# Films with (110) faces, calculated work function, surface energy and density of states near the Fermi level

Calculations with PBE in Quantum ESPRESSO were carried out for 14 films with (110) faces. The table lists the resulting work function, surface energy and density of states near the Fermi level.

```
crystal        crystal structure    film  work function (eV)  surface energy (J/m²)  DOS within 0.2 eV of the Fermi level (states/eV per atom)
WMo3(110)                   Cmme   3.9 Å                4.15                    3.0                                                       1.21
NbAlCo2(110)              P4/mmm   7.9 Å                4.44                    2.3                                                       1.11
CoTe2(110)                  Pa-3   4.4 Å                4.64                    0.6                                                       0.92
LaMgHg2(110)             Heusler   5.3 Å                3.56                    0.7                                                       0.75
LaBi(110)              rock salt   7.1 Å                3.43                    0.9                                                       0.57
Al3Rh(110)                P4/mmm   8.1 Å                4.53                    1.4                                                       0.56
MnNi(110)                 P4/mmm  12.5 Å                4.57                    1.7                                                       0.56
LuSe(110)              rock salt  11.9 Å                3.30                    0.8                                                       0.54
WMoSi3Ge(110)               P4mm   9.2 Å                4.31                    2.0                                                       0.52
LaB6(110)                  Pm-3m   5.9 Å                4.83                    2.8                                                       0.49
Hf2TiN3(110)              I4/mmm   6.7 Å                2.34                    1.4                                                       0.39
Au(110)                      fcc  13.2 Å                4.97                    0.9                                                       0.33
Ag(110)                      fcc  17.6 Å                4.19                    0.9                                                       0.28
NiSi(110)                   Pmmn   8.9 Å                4.76                    0.9                                                       0.27
```

The data showed no consistent trend between the density of states near the Fermi level and the work function. LaBi(110) (0.57 states/eV per atom) and MnNi(110) (0.56 states/eV per atom) were nearly equal in density of states near the Fermi level. The work function, however, was 3.43 eV for LaBi(110) and 4.57 eV for MnNi(110).